For 10 crystals that contain fluorine, we calculated the band gaps. The calculations used PBE and were carried out in the unnamed plane-wave code. The mean atomic mass is not a computed result. It follows directly from each formula.

| crystal | band gap (eV) | mean atomic mass (u) |
|---|---|---|
| KF (P4mm) | 6.27 | 29.05 |
| NaF (P-3m1) | 5.80 | 20.99 |
| Sc2H3F3 (P-4m2) | 3.31 | 18.74 |
| Y2SiF2 (P-3m1) | 0.13 | 48.78 |
| SiF7 (Cmmm) | 0.08 | 20.13 |
| Ba2F (R3m) | 0.00 | 97.89 |
| PtF3 (Cu3Au type) | 0.00 | 63.02 |
| ZrF (P4/nmm) | 0.00 | 55.11 |
| Ta5F2 (P-3m1) | 0.00 | 134.68 |
| As2F (cubic Laves) | 0.00 | 56.28 |

There is a clear tendency here. The mean atomic mass is usually lower when the band gap is larger. KF and Sc2H3F3 go against this tendency. KF has the larger band gap, 6.27 eV against 3.31 eV. Yet its mean atomic mass is higher, 29.05 u against 18.74 u.